PBEsol calculations performed in VASP provide the density, volume per atom and formation energy of the 10 crystals of space group P4mm collected here. The mean atomic mass is not a result of the calculations but follows directly from the chemical formula.

| crystal | mean atomic mass (u) | density (g/cm³) | volume per atom (Å³) | formation energy (eV/atom) |
|---|---|---|---|---|
| In4Au3Sn | 146.11 | 11.16 | 21.75 | -0.087 |
| Ni2Pt2SiGe | 101.38 | 12.97 | 12.98 | -0.565 |
| Ba3ZrTi2Se9 | 87.31 | 5.57 | 26.05 | -1.497 |
| TiVCd3Cu3 | 78.33 | 8.35 | 15.58 | 0.171 |
| Ta3SbS10 | 70.37 | 3.13 | 37.37 | -0.274 |
| TiGaNiRu | 69.34 | 8.76 | 13.15 | -0.559 |
| AlCoCuRu | 62.63 | 8.63 | 12.06 | -0.076 |
| Co2Cu2AsP | 58.48 | 8.21 | 11.82 | -0.091 |
| Li2Ni2CS | 29.22 | 4.00 | 12.12 | -0.245 |
| Li2Fe2CS | 28.27 | 4.26 | 11.03 | -0.378 |

- A larger volume per atom is, for most entries, accompanied by a higher mean atomic mass.
- One exception concerns Ta3SbS10 and Ni2Pt2SiGe. The volume per atom is larger for Ta3SbS10 (37.37 Å³) than for Ni2Pt2SiGe (12.98 Å³), whereas the mean atomic mass is lower for Ta3SbS10 (70.37 u) than for Ni2Pt2SiGe (101.38 u).
- Ta3SbS10 and Li2Fe2CS mark the two ends of the volume per atom range, at 37.37 Å³ and 11.03 Å³ respectively.